## Table of volume per atom and density of states near the Fermi level for crystals that contain silver

Calculated here with PBEsol in the unnamed plane-wave code: volume per atom and density of states near the Fermi level of 21 crystals that contain silver, one row per crystal.

| crystal | structure | volume per atom (Å³) | DOS within 0.2 eV of the Fermi level (states/eV per atom) |
|---|---|---|---|
| TaAgS3 | Cmcm | 17.9 | 0.051 |
| Cu2AgAsSe4 | I-42m | 22.2 | 0.204 |
| Cu3Ag3Sn2 | P-6m2 | 16.1 | 0.263 |
| Ag5Sn | R32 | 17.6 | 0.267 |
| AgAu3 | I4/mmm | 16.9 | 0.273 |
| CdAg5Pb2 | Pmm2 | 20.0 | 0.277 |
| Cu2Ag | I4/mmm | 13.2 | 0.299 |
| NbAlCuAg | P4mm | 15.0 | 0.300 |
| Al3Ag | Pmmm | 16.3 | 0.325 |
| Rb2AgPdF6 | I4/mmm | 16.2 | 0.347 |
| CuAgSn | half-Heusler | 18.7 | 0.352 |
| In2Ag2SnSb | P-4m2 | 24.4 | 0.379 |
| CoAgGe2 | Pmn2_1 | 15.2 | 0.401 |
| Ni2CuAg3Sn2 | Pm | 15.4 | 0.445 |
| CuAgSn8 | C222 | 24.1 | 0.471 |
| NiCu2Ag | Cm | 12.4 | 0.523 |
| TiAgS2 | P-3m1 | 16.7 | 0.621 |
| Zr3Cd2Ag3 | Pmm2 | 19.5 | 0.655 |
| CoCu2Ag | P-6m2 | 12.6 | 0.695 |
| Sc2GaAg | P4/mmm | 18.9 | 0.952 |
| AgPt3 | I4/mmm | 15.3 | 1.294 |

Of all entries, AgPt3 comes out with the highest density of states near the Fermi level (1.294 states/eV per atom) and TaAgS3 with the lowest density of states near the Fermi level (0.051 states/eV per atom). Plotted against each other, volume per atom and density of states near the Fermi level scatter without a clear trend in this set. Similar volume per atom does not mean similar density of states near the Fermi level here. CoAgGe2 (15.2 Å³) and AgPt3 (15.3 Å³) reach 0.401 states/eV per atom and 1.294 states/eV per atom respectively.